Using UPET, the elastic constant C13, elastic constant C44, Young's modulus and volume per atom of the 8 crystals that contain silicon collected in this table were computed with PET-OMat-S.

```json
[
  {"crystal": "SiGe5N8 (R-3m)", "C13 (GPa)": 48.9, "C44 (GPa)": 152.39, "Young's modulus (GPa)": 417.68, "volume per atom (Å³)": 9.91},
  {"crystal": "TaV2SiC2 (P3m1)", "C13 (GPa)": 156.8, "C44 (GPa)": 170.81, "Young's modulus (GPa)": 335.23, "volume per atom (Å³)": 11.43},
  {"crystal": "Ti4AlSiC2 (P-6m2)", "C13 (GPa)": 67.2, "C44 (GPa)": 116.07, "Young's modulus (GPa)": 270.35, "volume per atom (Å³)": 13.48},
  {"crystal": "SiGe (P6_3mc)", "C13 (GPa)": 26.9, "C44 (GPa)": 47.77, "Young's modulus (GPa)": 129.34, "volume per atom (Å³)": 21.95},
  {"crystal": "Mg8SiGe2Sn (I4/mmm)", "C13 (GPa)": 20.8, "C44 (GPa)": 33.74, "Young's modulus (GPa)": 83.59, "volume per atom (Å³)": 22.88},
  {"crystal": "CeNi2SiGe (I4mm)", "C13 (GPa)": 91.3, "C44 (GPa)": 51.38, "Young's modulus (GPa)": 133.69, "volume per atom (Å³)": 16.07},
  {"crystal": "Si6Ge7Pb2C (P3m1)", "C13 (GPa)": 46.4, "C44 (GPa)": 21.45, "Young's modulus (GPa)": 59.90, "volume per atom (Å³)": 22.72},
  {"crystal": "Ba2CaSi6 (P-3m1)", "C13 (GPa)": 31.9, "C44 (GPa)": 46.47, "Young's modulus (GPa)": 82.41, "volume per atom (Å³)": 24.23}
]
```

In most cases, a larger volume per atom goes together with a lower Young's modulus. An exception is Mg8SiGe2Sn: its volume per atom (22.88 Å³) is larger than that of Si6Ge7Pb2C (22.72 Å³), yet its Young's modulus, 83.59 GPa, is higher than that of Si6Ge7Pb2C (59.90 GPa). At the upper end of the range of volume per atom lies Ba2CaSi6 with 24.23 Å³, and at the lower end SiGe5N8 with 9.91 Å³.